# Calculated electron affinity, band gap and ionisation energy for films with (100) faces that contain oxygen

The table lists the electron affinity, band gap and ionisation energy of 12 films with (100) faces that contain oxygen, calculated with PBEsol in SIESTA 5.4.2. The calculations use geometries relaxed earlier with PBE.

```
crystal         crystal structure    film  electron affinity (eV)  band gap (eV)  ionisation energy (eV)
AlGaWO6(100)              P-42_1m   6.9 Å                   5.773            1.9                   7.641
MgNb2O6(100)              P-42_1m   4.8 Å                   4.114            3.9                   8.025
AlGaO3(100)                  C2/m   5.9 Å                   4.088            2.8                   6.938
ZrGeO4(100)                 I-4m2   5.8 Å                   3.948            2.4                   6.364
InCu3O2(100)                   P2   4.6 Å                   3.594            0.9                   4.464
Sr2TiSnO6(100)               I4/m  11.3 Å                   3.362            2.6                   5.985
Sr2ZrTiO6(100)               I4/m  11.4 Å                   2.910            2.9                   5.792
Al2O3(100)                   C2/m  11.6 Å                   2.858            4.2                   7.070
LaAgSO(100)                P4/nmm   8.2 Å                   2.498            1.5                   4.002
SrHfO3(100)                I4/mcm   8.7 Å                   2.021            3.7                   5.695
Sr4Bi2O(100)               I4/mmm   5.1 Å                   1.535            1.1                   2.589
Ba2PdO3(100)                 Immm   3.9 Å                   0.865            0.5                   1.373
```

As a rule, the ionisation energy rises as the band gap rises, although individual crystals deviate. One exception is SrHfO3(100) compared with AlGaWO6(100). Its band gap of 3.7 eV exceeds the 1.9 eV of AlGaWO6(100), while its ionisation energy of 5.695 eV is lower than the 7.641 eV of AlGaWO6(100).